## Computed energy above the bulk and mean nearest-neighbour distance of single layers that contain chlorine

PET-MAD-S 1.6+D3(BJ) calculations with UPET were performed for 11 single layers that contain chlorine, and the resulting energy above the bulk and mean nearest-neighbour distance are given in the table.

| crystal | energy above the bulk (J/m²) | mean nearest-neighbour distance (Å) |
|---|---|---|
| LuYCl6 | 0.159 | 2.60 |
| TiPbCl6 | 0.193 | 2.40 |
| CdBiClO2 | 0.959 | 2.20 |
| ZrHfN2Cl2 | 0.239 | 2.33 |
| CdHgPCl | 0.289 | 2.53 |
| AgBiAsCl | 0.693 | 2.66 |
| MgZnCl4 | 0.231 | 2.47 |
| Li2Mo6P3Cl3 | 0.427 | 2.52 |
| ScCl3 | 0.186 | 2.49 |
| Re3Se4Cl | 0.357 | 2.47 |
| GaTeCl | 0.235 | 2.33 |

The mean nearest-neighbour distance and the energy above the bulk of the listed crystals do not appear to be correlated in any clear way. With 0.959 J/m², the energy above the bulk of CdBiClO2 is the highest in the set. The lowest energy above the bulk, 0.159 J/m², is calculated for LuYCl6.